**Computed values of net spin moment per atom and maximum atomic orbital moment for crystals of three elements**

I used VASP with PBEsol+SOC to calculate the net spin moment per atom and maximum atomic orbital moment of 16 crystals of three elements. The table collects the results. The crystal structures come from an earlier relaxation with PBEsol. No calculation was needed for the mean atomic mass, since the formula fixes it.

| crystal | net moment per atom (μB) | max. orbital moment of an atom (μB) | mean atomic mass (u) |
|---|---|---|---|
| MgVS2 (C2/m) | 0.0 | 0.033 | 34.84 |
| MgVO2 (C2/m) | 0.0 | 0.026 | 26.81 |
| Al2NiS4 (C2/m) | 0.0 | 0.087 | 34.41 |
| Fe4Se3S3 (R32) | 0.2 | 0.033 | 55.65 |
| Ti3MnS6 (R-3) | 0.3 | 0.016 | 39.09 |
| ErWO4 (Cmmm) | 0.3 | 3.011 | 69.18 |
| CsVCl3 (P6_3/mmc) | 0.5 | 0.033 | 58.04 |
| MnFeB (P4/mbm) | 0.5 | 0.024 | 40.53 |
| V2Zn5Al (C222) | 0.6 | 0.029 | 56.97 |
| TiMnF6 (R-3) | 0.6 | 0.001 | 27.10 |
| FeCo3Si2 (C2/m) | 0.7 | 0.061 | 48.14 |
| Co2NiIr (P4/mmm) | 1.0 | 0.091 | 92.19 |
| SmAuO3 (cubic perovskite) | 1.1 | 1.969 | 79.07 |
| AlFe6Ge2 (P-62m) | 1.3 | 0.065 | 56.37 |
| GdInO3 (P3m1) | 1.4 | 0.017 | 64.01 |
| Fe2CoPt (I4/mmm) | 1.8 | 0.068 | 91.43 |

A mean net spin moment per atom of 0.1 μB is found for the 4 crystals that contain sulfur, against 0.8 μB for the remaining ones. The mean atomic mass tends to grow with the net spin moment per atom, with some exceptions. I note TiMnF6 and Fe4Se3S3 as one departure from the rule. The net spin moment per atom of TiMnF6 (0.6 μB) is larger than that of Fe4Se3S3 (0.2 μB), and still its mean atomic mass, 27.10 u, is lower than 55.65 u.